### Volume per atom and density for crystals of space group P-6m2

Set: 8 crystals of space group P-6m2. Quantities: volume per atom and density. Source: PBE calculations in VASP 6.6.1. Mean atomic mass comes from the formula, not from the calculations. The volumes here come from PBE. They are usually slightly larger than measured, so the densities are slightly low.

```
crystal,volume per atom (Å³),density (g/cm³),mean atomic mass (u)
Al5Cu,15.83,3.5,33.08
Sr4TmSi,43.39,3.5,91.25
ZnH2,8.19,4.6,22.47
RbTlS,36.45,4.9,107.30
Sr2TeO,26.95,4.9,79.71
Be2TeI,20.92,5.4,68.13
Si2Sn3,23.66,5.8,82.46
LuGeO,16.98,8.6,87.87
```

Sorting by density does not sort the mean atomic mass in any clear way.